Computed volume per atom, band gap and density for crystals of space group Cc

Calculated values of the volume per atom, band gap and density for 11 crystals of space group Cc are summarized below. The calculations used LDA as implemented in SIESTA. The column for the mean atomic mass is derived from the formula rather than from the calculations.

```
crystal  volume per atom (Å³)  band gap (eV)  density (g/cm³)  mean atomic mass (u)
PNO                     11.97            4.8             2.82                 20.33
AlB2N3                   8.69            3.1             2.89                 15.10
TiSiN2O                 13.80            2.5             2.89                 23.99
Si3Ge                   18.54            0.0             3.51                 39.22
AsNO                    14.29            2.1             4.06                 34.98
ScAgSeS                 24.03            1.5             4.56                 65.96
GaCuSeS                 19.51            0.7             5.20                 61.08
AlGa2N3                 10.83            2.8             5.32                 34.74
VMnPN                   10.54            0.0             5.94                 37.72
AlIn2N3                 13.35            1.0             6.19                 49.77
Nb4AsP3                 15.78            0.0             7.10                 67.43
```

The volume per atom ranges from 8.69 Å³ for AlB2N3 to 24.03 Å³ for ScAgSeS. A higher mean atomic mass is mostly accompanied by a larger volume per atom in this set, though not in every case. An example that departs from the trend is VMnPN. Its mean atomic mass of 37.72 u lies above the 23.99 u of TiSiN2O, yet its volume per atom is smaller: 10.54 Å³ against 13.80 Å³. A further exception is found for AlIn2N3 and AsNO: AlIn2N3 has the higher mean atomic mass (49.77 u against 34.98 u), yet its volume per atom of 13.35 Å³ is smaller than the value of 14.29 Å³ for AsNO. The 7 crystals that contain nitrogen have a mean volume per atom of 11.92 Å³, the others one of 19.46 Å³.

LDA usually gives volumes slightly smaller than measured ones, and so densities that are slightly too high.